### Volume per atom, longitudinal speed of sound and formation energy of crystals that contain thorium, calculated values

The table below lists the volume per atom, longitudinal speed of sound and formation energy of 14 crystals that contain thorium. I calculated all values with SevenNet-0 in SevenNet 0.13.0.

```json
[
  {"crystal": "ThVB4", "structure": "Cmmm", "volume per atom (Å³)": 10.940, "longitudinal speed of sound (km/s)": 6.355, "formation energy (eV/atom)": -0.71},
  {"crystal": "ThIr2", "structure": "cubic Laves", "volume per atom (Å³)": 19.135, "longitudinal speed of sound (km/s)": 3.681, "formation energy (eV/atom)": -0.85},
  {"crystal": "ThGeTe", "structure": "I4/mmm", "volume per atom (Å³)": 27.479, "longitudinal speed of sound (km/s)": 3.555, "formation energy (eV/atom)": -1.03},
  {"crystal": "ThSn3", "structure": "Cu3Au type", "volume per atom (Å³)": 26.956, "longitudinal speed of sound (km/s)": 2.863, "formation energy (eV/atom)": -0.46},
  {"crystal": "Th2Al", "structure": "I4/mcm", "volume per atom (Å³)": 28.212, "longitudinal speed of sound (km/s)": 3.112, "formation energy (eV/atom)": -0.24},
  {"crystal": "ThCo2Ge2", "structure": "P4/nmm", "volume per atom (Å³)": 16.684, "longitudinal speed of sound (km/s)": 4.227, "formation energy (eV/atom)": -0.65},
  {"crystal": "ThSn2O6", "structure": "P-31m", "volume per atom (Å³)": 14.294, "longitudinal speed of sound (km/s)": 5.564, "formation energy (eV/atom)": -2.38},
  {"crystal": "ThNi2H2", "structure": "P6/mmm", "volume per atom (Å³)": 11.434, "longitudinal speed of sound (km/s)": 4.213, "formation energy (eV/atom)": -0.42},
  {"crystal": "ThPb3", "structure": "Cu3Au type", "volume per atom (Å³)": 29.895, "longitudinal speed of sound (km/s)": 2.513, "formation energy (eV/atom)": -0.27},
  {"crystal": "ThPd2Ge2", "structure": "I4/mmm", "volume per atom (Å³)": 19.305, "longitudinal speed of sound (km/s)": 3.831, "formation energy (eV/atom)": -0.82},
  {"crystal": "ThNi2", "structure": "cubic Laves", "volume per atom (Å³)": 16.294, "longitudinal speed of sound (km/s)": 3.437, "formation energy (eV/atom)": -0.40},
  {"crystal": "ThRh2", "structure": "cubic Laves", "volume per atom (Å³)": 18.734, "longitudinal speed of sound (km/s)": 3.711, "formation energy (eV/atom)": -0.85},
  {"crystal": "Th8Cd3Cu", "structure": "P422", "volume per atom (Å³)": 29.120, "longitudinal speed of sound (km/s)": 2.860, "formation energy (eV/atom)": -0.06},
  {"crystal": "ThYNi4B4C2", "structure": "Cmmm", "volume per atom (Å³)": 11.269, "longitudinal speed of sound (km/s)": 5.978, "formation energy (eV/atom)": -0.54}
]
```

The volume per atom and the longitudinal speed of sound tend to move in opposite directions: where the volume per atom is larger, the longitudinal speed of sound is mostly lower. I note an exception in ThPd2Ge2 and ThNi2: ThPd2Ge2 has the larger volume per atom (19.305 Å³, against 16.294 Å³ for ThNi2), while its longitudinal speed of sound of 3.831 km/s is higher than the 3.437 km/s of ThNi2.